All values in the table were calculated with LDA in CP2K and give the bulk modulus, minimum optical phonon frequency and maximum zone-centre phonon frequency without LO shift of 10 crystals that contain selenium.

| crystal | bulk modulus (GPa) | min. optical phonon at Γ (cm⁻¹) | max. phonon at Γ, no LO shift (cm⁻¹) |
|---|---|---|---|
| AsPTe2Se (R3m) | 44.44 | 61.8 | 301.8 |
| AlSbTe2Se (R3m) | 38.74 | 47.3 | 294.0 |
| Hg3SeS2 (P3m1) | 62.00 | 20.1 | 281.0 |
| Sc2TeSe2 (R3m) | 36.43 | 63.3 | 278.6 |
| TiSnSe4 (P-3m1) | 40.96 | 26.3 | 276.6 |
| Hg4Se3S (Cm) | 58.18 | 19.1 | 251.4 |
| GeBi2Se4 (R3m) | 39.72 | 38.4 | 203.7 |
| In2CuBiSe2 (I-4m2) | 54.90 | 20.8 | 200.3 |
| ZnSnTeSe (P4/mmm) | 61.86 | -95.8 | 130.5 |
| GeSnTeSe (P4/mmm) | 57.88 | -109.2 | 124.0 |

The crystals with a higher minimum optical phonon frequency mostly have a lower bulk modulus. One exception is Hg3SeS2, whose minimum optical phonon frequency (20.1 cm⁻¹) is higher than that of GeSnTeSe (-109.2 cm⁻¹) while its bulk modulus (62.00 GPa) is higher than that of GeSnTeSe (57.88 GPa).

In the table, imaginary frequencies appear with a negative sign. Such a mode means that the structure is not stable as given.